Crystals that contain nickel and their calculated net spin moment per atom, band gap on the k-point mesh and formation energy

This table gives the net spin moment per atom, band gap on the k-point mesh and formation energy of 14 crystals that contain nickel as calculated with PBE+U in VASP 6.6.1. Zero stands for any gap under 0.1 eV.

<table>
<tr><th>crystal</th><th>structure</th><th>net moment per atom (μB)</th><th>gap on the k-point mesh (eV)</th><th>formation energy (eV/atom)</th></tr>
<tr><td>RbNiMo2O7</td><td>P2/c</td><td>0.27</td><td>0.0</td><td>−1.92</td></tr>
<tr><td>Na2Ni2F7</td><td>Imma</td><td>0.09</td><td>1.5</td><td>−2.47</td></tr>
<tr><td>VNiP2O8</td><td>P2_1/m</td><td>0.08</td><td>1.6</td><td>−2.41</td></tr>
<tr><td>Cs3MnNi2F9</td><td>P6_3/mmc</td><td>0.00</td><td>4.8</td><td>−2.76</td></tr>
<tr><td>Gd2Ni21C6</td><td>Fm-3m</td><td>0.47</td><td>0.0</td><td>0.07</td></tr>
<tr><td>Rb6NiO4</td><td>P6_3mc</td><td>0.18</td><td>1.0</td><td>−1.16</td></tr>
<tr><td>NaMgNiF6</td><td>P-31c</td><td>0.00</td><td>2.1</td><td>−2.78</td></tr>
<tr><td>Gd3Ni4Si2P2</td><td>Immm</td><td>1.97</td><td>0.0</td><td>−0.97</td></tr>
<tr><td>LuNiCuO4</td><td>C2/c</td><td>0.00</td><td>0.7</td><td>−2.12</td></tr>
<tr><td>Sr4Ni6MoO16</td><td>Fmm2</td><td>0.00</td><td>1.8</td><td>−1.77</td></tr>
<tr><td>Ni3AgO4</td><td>Fm-3m</td><td>0.50</td><td>0.0</td><td>−0.59</td></tr>
<tr><td>GaNi2OsO6</td><td>P2_1/c</td><td>0.00</td><td>0.3</td><td>−1.43</td></tr>
<tr><td>Ni7SbO12</td><td>Cm</td><td>0.35</td><td>0.0</td><td>−0.98</td></tr>
<tr><td>Ba2NaNi3O6</td><td>Fmmm</td><td>0.00</td><td>1.4</td><td>−1.76</td></tr>
</table>

Crystals with a higher formation energy tend to have a smaller band gap on the k-point mesh. The formation energy of Rb6NiO4 is higher than that of RbNiMo2O7, −1.16 eV/atom compared with −1.92 eV/atom, and still its band gap on the k-point mesh is larger: 1.0 eV for Rb6NiO4, 0.0 eV for RbNiMo2O7.